Computed band gaps of some crystals with the cubic perovskite structure

The table below lists the band gaps of 10 crystals with the cubic perovskite structure, as calculated with AM05 in Elk 10.4.9. All structures had first been relaxed with PBEsol, and the calculations were then done on them. The column for mean atomic mass is included for comparison. It is fixed by the formula rather than obtained from the calculations.

| crystal | band gap (eV) | mean atomic mass (u) |
|---|---|---|
| KCdF3 | 3.097 | 42 |
| CaTiO3 | 1.865 | 27 |
| BaMoO3 | 0.000 | 56 |
| MgTiO3 | 1.781 | 24 |
| SrTiO3 | 1.827 | 37 |
| KTaO3 | 2.132 | 54 |
| BaTiO3 | 1.801 | 47 |
| NaNbO3 | 1.638 | 33 |
| LiTaO3 | 2.337 | 47 |
| TiSnO3 | 0.990 | 43 |

Of all the crystals listed, KCdF3 has the largest band gap (3.097 eV) and BaMoO3 the smallest (0.000 eV). In this table, band gap and mean atomic mass show no clear relation to each other.

With AM05, calculated band gaps usually come out smaller than measured ones.